Calculations with PBE in Quantum ESPRESSO were carried out for 8 crystals of space group R-3m. The table gives the resulting maximum atomic spin moment, formation energy and mean nearest-neighbour distance. The column for mean atomic mass requires no calculation of the kind described above. It is determined by the formula.

```
crystal     mean atomic mass (u)  max. spin moment of an atom (μB)  formation energy (eV/atom)  mean nearest-neighbour distance (Å)
Co2NiIr                       92                              1.88                      0.0769                                2.522
Fe2Co3Ni3                     58                              2.73                      0.0601                                2.409
Fe4Pd                         66                              2.79                      0.0431                                2.478
MnCuTe2                       93                              3.98                     -0.0327                                2.805
MnCdSe2                       81                              4.27                     -0.4251                                2.759
CrAuO2                        70                              2.43                     -1.2648                                2.032
Li2MgMn3O8                    24                              2.50                     -2.0167                                1.929
CaTi4O8                       28                              0.36                     -2.9794                                2.035
```

MnCuTe2 shows the largest mean nearest-neighbour distance, 2.805 Å, whereas Li2MgMn3O8 shows the smallest, 1.929 Å. Crystals with a larger mean nearest-neighbour distance tend to have a higher mean atomic mass as well. The tendency does not hold for Fe2Co3Ni3 and CrAuO2. Although the mean nearest-neighbour distance of Fe2Co3Ni3 is larger (2.409 Å, compared with 2.032 Å), its mean atomic mass of 58 u is lower than the 70 u of CrAuO2.